The table lists the maximum shift of a host atom and defect formation energy of 12 point defects in crystals that contain silicon, all calculated with PBE in VASP 6.6.1.

```json
[
  {"crystal": "HfTiSi2O8", "crystal structure": "Cmmm", "defect": "O vacancy (next to 1 Hf, 1 O and 2 Si), cell of 23 atoms", "max. shift of a host atom (Å)": 0.39, "defect formation energy (eV)": 4.5},
  {"crystal": "SiGeSn2", "crystal structure": "R3m", "defect": "O interstitial, cell of 29 atoms", "max. shift of a host atom (Å)": 0.52, "defect formation energy (eV)": -2.9},
  {"crystal": "CrSi2", "crystal structure": "I4/mmm", "defect": "H interstitial, cell of 28 atoms", "max. shift of a host atom (Å)": 0.16, "defect formation energy (eV)": 1.3},
  {"crystal": "HfPtSi", "crystal structure": "Pnma", "defect": "Si vacancy, cell of 23 atoms", "max. shift of a host atom (Å)": 0.15, "defect formation energy (eV)": 2.6},
  {"crystal": "W4Si7Ge", "crystal structure": "Amm2", "defect": "Ge-on-W antisite (next to 10 Si), cell of 24 atoms", "max. shift of a host atom (Å)": 0.07, "defect formation energy (eV)": 5.3},
  {"crystal": "Si", "crystal structure": "Ia-3", "defect": "N interstitial, cell of 33 atoms", "max. shift of a host atom (Å)": 0.77, "defect formation energy (eV)": 0.1},
  {"crystal": "Si4SnC5", "crystal structure": "P3m1", "defect": "Cu interstitial, cell of 31 atoms", "max. shift of a host atom (Å)": 0.14, "defect formation energy (eV)": 4.8},
  {"crystal": "Zr2TiPtSi4", "crystal structure": "Pm", "defect": "Zr vacancy (14-fold site), cell of 31 atoms", "max. shift of a host atom (Å)": 0.38, "defect formation energy (eV)": 3.2},
  {"crystal": "CoNiSi4", "crystal structure": "P4/mmm", "defect": "Ni vacancy, cell of 23 atoms", "max. shift of a host atom (Å)": 0.19, "defect formation energy (eV)": 2.5},
  {"crystal": "Si2Sn", "crystal structure": "Imm2", "defect": "Sn vacancy, cell of 29 atoms", "max. shift of a host atom (Å)": 0.68, "defect formation energy (eV)": 3.2},
  {"crystal": "HfTiSi4", "crystal structure": "P2/c", "defect": "Ti-on-Hf antisite, cell of 24 atoms", "max. shift of a host atom (Å)": 0.06, "defect formation energy (eV)": -0.1},
  {"crystal": "Hf5Si3", "crystal structure": "P6_3/mcm", "defect": "Hf vacancy (15-fold site), cell of 31 atoms", "max. shift of a host atom (Å)": 0.09, "defect formation energy (eV)": 2.4}
]
```

The highest defect formation energy belongs to the Ge-on-W antisite in W4Si7Ge (5.3 eV) and the lowest to the O interstitial in SiGeSn2 (-2.9 eV). Ordering the crystals by maximum shift of a host atom does not bring the defect formation energy into any recognisable order.

All defects are taken as neutral, with energies given for exchange of atoms with the pure elements.